**Crystals of four elements compared by Poisson's ratio, band gap and Debye temperature**

Calculations with r2SCAN, run in the unnamed plane-wave code, supplied the Poisson's ratio, band gap and Debye temperature of the 9 crystals of four elements collected in the table below.

```
crystal     structure  Poisson's ratio  band gap (eV)  elastic Debye temperature (K)
ZnCd3Te2S2       Cmm2           0.3468           0.97                            200
K2AlAgCl6       Fm-3m           0.3380           2.88                            239
Ti4Fe8Sn3C      Pm-3m           0.2892           0.27                            506
Ca6Ge2SO         C2/m           0.2889           0.93                            332
Si7Ge3SnC5         Cm           0.2435           0.00                            584
Zr5HfAl2N2       Amm2           0.2282           0.00                            482
HfTiPC         P4/mmm           0.2158           0.00                            539
Zr4Al2CN        P-3m1           0.2128           0.00                            544
Li2NbVO6          R-3           0.2117           1.65                            783
```

There is a general trend linking the two properties. Crystals whose Poisson's ratio is higher mostly have a Debye temperature that is lower. Si7Ge3SnC5 and HfTiPC go against the tendency: Si7Ge3SnC5 has the higher Poisson's ratio of the two (0.2435 against 0.2158), while its Debye temperature is higher (584 K against 539 K).